We calculate the mean nearest-neighbour distance, cohesive energy and density of 12 crystals of two elements with AFQMC in the unnamed code, and the following table reports the results. Unlike the other columns, the mean atomic mass requires no calculation, since the formula determines it.

| crystal | structure | mean nearest-neighbour distance (Å) | cohesive energy (eV/atom) | mean atomic mass (u) | density (g/cm³) |
|---|---|---|---|---|---|
| CdTe | zinc blende | 2.81 | 2.3 | 120.00 | 5.805 |
| CdS | rock salt | 2.71 | 2.8 | 72.23 | 6.034 |
| MgTe | rock salt | 2.96 | 3.0 | 75.95 | 4.852 |
| Mg2C | antifluorite | 2.35 | 3.4 | 20.21 | 2.510 |
| PbS | rock salt | 2.96 | 3.8 | 119.63 | 7.676 |
| GaP | zinc blende | 2.35 | 3.8 | 50.35 | 4.162 |
| BeS | zinc blende | 2.10 | 4.6 | 20.54 | 2.379 |
| BAs | zinc blende | 2.07 | 4.6 | 42.87 | 5.221 |
| SnC | zinc blende | 2.18 | 4.8 | 65.36 | 6.830 |
| SrO | rock salt | 2.58 | 5.2 | 51.81 | 5.027 |
| SrF2 | fluorite | 2.51 | 5.4 | 41.87 | 4.303 |
| GeC | zinc blende | 1.98 | 5.5 | 42.32 | 5.891 |

The mean nearest-neighbour distance and the mean atomic mass largely move together: where the mean nearest-neighbour distance is larger, the mean atomic mass is usually higher too. One exception concerns Mg2C and BAs: Mg2C has the larger mean nearest-neighbour distance, 2.35 Å compared with 2.07 Å, but its mean atomic mass, 20.21 u, is lower than the 42.87 u of BAs.